This table gives calculated values of the density of states near the Fermi level and work function for 6 films that contain phosphorus, obtained with WC in PySCF 2.15.1. Before these calculations, the structures had been relaxed with a different method, PBEsol.

```
crystal      crystal structure                    film  DOS within 0.2 eV of the Fermi level (states/eV per atom)  work function (eV)
WP(100)                      –   8 Å, P at the surface                                                       0.53                 5.2
Nb2AsP(010)               Imm2                   6.8 Å                                                       0.58                 4.7
CrP2(100)                    –  7 Å, Cr at the surface                                                       0.54                 4.7
CrMoP4(100)                  –  7 Å, Mo at the surface                                                       0.53                 4.6
W3BiP2(100)                  –  8 Å, Bi at the surface                                                       0.52                 4.5
Ba2P(10-11)               R-3m                  15.6 Å                                                       0.50                 1.7
```

The density of states near the Fermi level ranges from 0.50 states/eV per atom for Ba2P(10-11) to 0.58 states/eV per atom for Nb2AsP(010). Crystals with a larger work function tend to have a higher density of states near the Fermi level. WP(100) and Nb2AsP(010) run against this tendency. Although the work function of WP(100) is larger, 5.2 eV as against 4.7 eV, its density of states near the Fermi level (0.53 states/eV per atom) is lower than that of Nb2AsP(010) (0.58 states/eV per atom).